**Mean nearest-neighbour distances of crystals of space group R-3m that contain carbon**

Listed below are 12 crystals of space group R-3m that contain carbon with their mean nearest-neighbour distances, as obtained from rev-vdW-DF2 calculations in VASP. The column for the mean atomic mass is derived from the chemical formula of each crystal.

```
crystal	mean atomic mass (u)	mean nearest-neighbour distance (Å)
C	12	1.42
MgCN2	16	1.47
BaPb2C2O6F2	55	1.71
CrBC	25	1.78
SiC	20	1.81
FePC	33	1.99
CrPC	32	2.06
CrAlC	30	2.16
Zr2Ti2C3N	41	2.22
NbPC	45	2.28
Zr2Hf2C3N	74	2.29
Nb2CS2	52	2.34
```

For most crystals in the table, a higher mean atomic mass is accompanied by a larger mean nearest-neighbour distance. An exception to this tendency is BaPb2C2O6F2: its mean atomic mass is higher than that of CrAlC (55 u against 30 u), yet its mean nearest-neighbour distance is smaller (1.71 Å against 2.16 Å). Of all entries, Nb2CS2 has the largest mean nearest-neighbour distance, at 2.34 Å, and C the smallest, at 1.42 Å.